# Crystals that contain nickel and their mean nearest-neighbour distances

For 10 crystals that contain nickel, we calculated the mean nearest-neighbour distances with PBE, running CP2K 2026.2. Here is what came out. We did not calculate the mean atomic mass. It is simply worked out from the formula.

```
crystal     structure  mean nearest-neighbour distance (Å)  mean atomic mass (u)
Sr2NiWO6        Fm-3m                               2.1122                  51.4
Ba2NiMoO6       Fm-3m                               2.1563                  52.5
CoNiSi4        P4/mmm                               2.3222                  38.3
Ni8SiGe3        P-6m2                               2.3856                  59.6
Ni3PtGe4           Pm                               2.4019                  82.7
Ti2Ni2SiGe     Pmn2_1                               2.4208                  52.3
Hf2NiPtSi4         Pm                               2.4441                  90.4
NiPt2RuGe4         Pm                               2.4819                 105.1
Al8NiCuIr2       C222                               2.5453                  60.2
Al3NiRhIr        P4mm                               2.5608                  72.5
```

None of the other crystals reaches the mean nearest-neighbour distance of Al3NiRhIr, which is 2.5608 Å, and none goes below that of Sr2NiWO6, which is 2.1122 Å. Where the mean nearest-neighbour distance is larger, the mean atomic mass is usually higher too. The trend does not hold for Ti2Ni2SiGe compared with Ni8SiGe3. With 2.4208 Å against 2.3856 Å, Ti2Ni2SiGe has the larger mean nearest-neighbour distance, but its mean atomic mass of 52.3 u is lower than that of Ni8SiGe3, which is 59.6 u.